Results for crystals that contain gallium: minimum direct gaps

We calculated minimum direct gaps for 18 crystals that contain gallium. The runs used PBEsol+D3 in GPAW. Results are in the table. Structures were not relaxed in these runs. They had been relaxed earlier with PBE+D3(BJ). Mean atomic mass comes from the chemical formula, not from the calculations.

```
crystal   structure  mean atomic mass (u)  minimum direct gap (eV)
Ga2TeSe         R3m                 86.50                    0.208
GaTlS2        P-6m2                 84.56                    0.223
GaIn3Se4         Cm                 91.26                    0.236
GaInSe2        P3m1                 85.62                    0.259
GaInTeSe        R3m                 97.78                    0.280
GaIn3Se4     P2_1/m                 91.26                    0.309
GaTe          P-6m2                 98.66                    0.375
GaInSe2       P-6m2                 85.62                    0.397
GaSe          P-6m2                 74.35                    0.702
Ga8Se5S3       P3m1                 65.55                    0.791
Ga4Se3S        P3m1                 68.48                    0.815
GaAgH4O4       P2/m                 24.56                    0.931
Ga2SeS         P3m1                 62.62                    0.957
Ga2SeS        P-6m2                 62.62                    0.962
GaIn2Se3       C2/m                 89.38                    1.000
GaS           P-6m2                 50.89                    1.504
GaS          P6_3mc                 50.89                    1.515
GaS        P6_3/mmc                 50.89                    1.568
```

The trend is negative. Crystals whose mean atomic mass is higher usually show a smaller minimum direct gap. GaTe and Ga2TeSe go against this. GaTe has the higher mean atomic mass (98.66 u against 86.50 u), yet its minimum direct gap is larger: 0.375 eV against 0.208 eV. Grouped by whether they contain sulfur: mean minimum direct gap is 1.042 eV for the 8 that do and 0.470 eV for those that do not. GaS (P-6m2) 1.504 eV, GaSe 0.702 eV, GaTe 0.375 eV: one element steps down its group, and the minimum direct gap goes down at every step.